Calculated substitution energy, maximum gap near the Fermi level and distance to the site's neighbours for point defects in crystals that contain gallium

For 9 point defects in crystals that contain gallium, substitution energy, maximum gap near the Fermi level and distance to the site's neighbours were calculated with PBE+D3(BJ) using the unnamed plane-wave code. The results are tabulated below.

```json
[
  {"crystal": "Ga8Se7S", "crystal structure": "Cm", "defect": "Al-doped, cell of 32 atoms", "substitution energy (eV)": -0.4, "max. gap near the Fermi level (eV)": 0.945, "mean distance to neighbours (Å)": 2.398},
  {"crystal": "GaS", "crystal structure": "R-3m", "defect": "Ge-doped, +2.4% biaxial strain in the (0001) plane, cell of 28 atoms", "substitution energy (eV)": 1.8, "max. gap near the Fermi level (eV)": 0.528, "mean distance to neighbours (Å)": 2.480},
  {"crystal": "GaInS2", "crystal structure": "R3m", "defect": "Hg-doped, cell of 28 atoms", "substitution energy (eV)": 1.5, "max. gap near the Fermi level (eV)": 0.673, "mean distance to neighbours (Å)": 2.579},
  {"crystal": "GaInSe2", "crystal structure": "Pm", "defect": "Mg-doped, cell of 32 atoms", "substitution energy (eV)": -0.1, "max. gap near the Fermi level (eV)": 0.315, "mean distance to neighbours (Å)": 2.609},
  {"crystal": "Ga3InSe3S", "crystal structure": "P3m1", "defect": "Cd-doped, cell of 32 atoms", "substitution energy (eV)": 0.9, "max. gap near the Fermi level (eV)": 0.542, "mean distance to neighbours (Å)": 2.611},
  {"crystal": "GaInTeSe", "crystal structure": "R3m", "defect": "Sb-doped, cell of 28 atoms", "substitution energy (eV)": 1.0, "max. gap near the Fermi level (eV)": 0.241, "mean distance to neighbours (Å)": 2.630},
  {"crystal": "Ga3InS4", "crystal structure": "P3m1", "defect": "Pb-doped, cell of 32 atoms", "substitution energy (eV)": 1.7, "max. gap near the Fermi level (eV)": 0.380, "mean distance to neighbours (Å)": 2.688},
  {"crystal": "GaIn3Te2Se2", "crystal structure": "P3m1", "defect": "Cl-doped, cell of 32 atoms", "substitution energy (eV)": 0.1, "max. gap near the Fermi level (eV)": 0.208, "mean distance to neighbours (Å)": 2.694},
  {"crystal": "Ga3In3Te4Se2", "crystal structure": "Cm", "defect": "Sb-doped, cell of 36 atoms", "substitution energy (eV)": 1.2, "max. gap near the Fermi level (eV)": 0.201, "mean distance to neighbours (Å)": 2.749}
]
```

- The distance to the site's neighbours is largest for Sb-doped Ga3In3Te4Se2, at 2.749 Å, and smallest for Al-doped Ga8Se7S, at 2.398 Å.
- Where the maximum gap near the Fermi level is larger, the distance to the site's neighbours is mostly smaller.
- The trend does not hold for Hg-doped GaInS2 and Ge-doped GaS. With 0.673 eV against 0.528 eV, the maximum gap near the Fermi level of Hg-doped GaInS2 is larger, while its distance to the site's neighbours, 2.579 Å against 2.480 Å, is larger.

Energies are given for neutral defects, referenced to the pure elements as the source and sink of atoms.